Crystals of space group Cm: band gaps

The table lists the band gaps of 10 crystals of space group Cm, calculated with HSE06+D3(BJ) in VASP. Structures had been relaxed with r2SCAN+D3(BJ) before these calculations. The mean atomic mass is not a calculated result. It follows from the formula.

\begin{tabular}{lrr}
\hline
crystal & mean atomic mass (u) & band gap (eV) \\
\hline
AsP5 & 38.30 & 0.7 \\
Ti4Te5S3 & 77.14 & 0.0 \\
Ga7InSe8 & 77.17 & 1.7 \\
AlIn7Te8 & 115.72 & 1.0 \\
Bi2Sb2Te3S3 & 114.05 & 0.7 \\
Bi2Te2Se & 150.43 & 0.6 \\
Bi3SbTe3SeS2 & 127.46 & 0.6 \\
AlIn3Se4 & 85.92 & 1.5 \\
TiSn2TeSeS4 & 68.90 & 0.0 \\
Zr3SnS8 & 54.07 & 0.9 \\
\hline
\end{tabular}

Mean atomic mass does not follow band gap in any clear way across these crystals.

The list may include crystals that cannot be made. Such calculations do not decide this, and some entries exist only on paper.